# Comparing films that contain nitrogen by minimum direct gap and surface energy

Each of the 13 films that contain nitrogen in this table comes with its minimum direct gap and surface energy, as calculated with LDA in SIESTA 5.4.2.

| crystal | crystal structure | film | minimum direct gap (eV) | surface energy (J/m²) |
|---|---|---|---|---|
| Si3N4(0001) | P6_3/m | 4.4 Å | 1.28 | 3.409 |
| GaAlN2(11-20) | P3m1 | 9.4 Å | 2.50 | 2.457 |
| InAlN2(110) | I-42d | 8.2 Å | 1.13 | 2.224 |
| InN(110) | zinc blende | 10.6 Å | 0.54 | 1.643 |
| ZnSiN2(11-20) | P3m1 | 7.6 Å | 1.22 | 1.641 |
| Sc5InN6(100) | C2/m | 6.8 Å | 0.67 | 1.615 |
| Al4PN3(11-20) | P3m1 | 4.9 Å | 1.61 | 1.607 |
| B3PN2(100) | Imm2 | 8.3 Å | 1.77 | 1.558 |
| Sc2AlN3(001) | Cmcm | 8.7 Å | 0.52 | 1.462 |
| ScInN2(110) | P4/mmm | 9.2 Å | 0.65 | 1.229 |
| AlGaAsN(11-20) | P3m1 | 5.3 Å | 1.17 | 0.612 |
| AlGaPN(11-20) | P3m1 | 8.6 Å | 1.25 | 0.597 |
| In3As2N(11-20) | P3m1 | 4.0 Å | 1.60 | 0.440 |

No crystal in the table exceeds the minimum direct gap of GaAlN2(11-20), at 2.50 eV, and none falls below that of Sc2AlN3(001), at 0.52 eV. There is no clear trend linking surface energy and minimum direct gap among these crystals.

Split the table in two. The 3 crystals that contain scandium average 0.61 eV in minimum direct gap, the others 1.41 eV. Although the surface energy of Sc5InN6(100) (1.615 J/m²) is close to that of Al4PN3(11-20) (1.607 J/m²), the two differ clearly in minimum direct gap: 0.67 eV for Sc5InN6(100), 1.61 eV for Al4PN3(11-20).